Table of formation energy and net spin moment per atom for crystals of three elements

This table lists formation energy and net spin moment per atom for 11 crystals of three elements. All values were calculated with PBE+U in VASP.

```
crystal,formation energy (eV/atom),net moment per atom (μB)
CaVF7 (P2_1/m),-3.220,0.00
Gd5AgS8 (I-4),-2.089,0.50
K2VF7 (Pmmn),-2.975,0.00
Ba2Fe3O5 (P2/m),-2.069,0.00
Eu2Au2Pb (P4/mbm),-0.691,2.88
Mn3Sn2O9 (Cc),-1.675,0.64
BaCo2O3 (Cmmm),-1.740,0.00
LaGd3B24 (P4/mmm),-0.454,0.76
LiMn3O6 (Cm),-1.978,1.00
Eu2Pd2Sn (P4/mbm),-0.664,2.85
GdIn7Pt2 (I4/mmm),-0.465,0.71
```

The formation energy ranges from -3.220 eV/atom for CaVF7 to -0.454 eV/atom for LaGd3B24. A larger net spin moment per atom tends to go with a higher formation energy.

Compare Eu2Au2Pb with LaGd3B24. The net spin moment per atom of Eu2Au2Pb, 2.88 μB, is larger than the 0.76 μB of LaGd3B24. The formation energy of Eu2Au2Pb, -0.691 eV/atom, is lower than the -0.454 eV/atom of LaGd3B24. This goes against the tendency. The tendency also fails for Gd5AgS8 and BaCo2O3. Gd5AgS8 has the larger net spin moment per atom of the two, with 0.50 μB compared to 0.00 μB. Its formation energy of -2.089 eV/atom is nevertheless lower than the -1.740 eV/atom of BaCo2O3. The mean formation energy is -1.003 eV/atom for the 3 crystals that contain gadolinium. For the remaining crystals it is -1.877 eV/atom.